We look at the electron affinity, surface energy and mean nearest-neighbour distance of 7 films with (11-20) faces. The numbers are calculated, not measured. The method is PBEsol, and the program is GPAW 26.7.0.

\begin{tabular}{lrrrrr}
\hline
crystal & crystal structure & film & electron affinity (eV) & surface energy (J/m²) & mean nearest-neighbour distance (Å) \\
\hline
CdSnTeSe(11-20) & R3m & 8.5 Å & 3.906 & 0.30 & 2.7202 \\
TlAgSe2(11-20) & R3m & 8.7 Å & 5.111 & 0.24 & 2.5704 \\
ZnCdSe2(11-20) & P3m1 & 4.1 Å & 3.591 & 0.27 & 2.4179 \\
GaAuTe2(11-20) & R3m & 6.7 Å & 4.736 & 0.23 & 2.6075 \\
MgZn2CdS4(11-20) & P3m1 & 7.8 Å & 3.721 & 0.45 & 2.3161 \\
CaBe2As2(11-20) & P-3m1 & 7.7 Å & 2.843 & 0.76 & 2.3635 \\
GaAlAs2(11-20) & P3m1 & 4.0 Å & 3.788 & 0.60 & 2.4066 \\
\hline
\end{tabular}

Look at the surface energy and the electron affinity side by side. Where the surface energy is higher, the electron affinity is mostly smaller. One exception is GaAlAs2(11-20) against ZnCdSe2(11-20). GaAlAs2(11-20) has the higher surface energy (0.60 J/m² against 0.27 J/m²). Yet its electron affinity is larger: 3.788 eV against 3.591 eV. Of all crystals in the table, TlAgSe2(11-20) has the largest electron affinity, at 5.111 eV. The smallest electron affinity belongs to CaBe2As2(11-20), at 2.843 eV.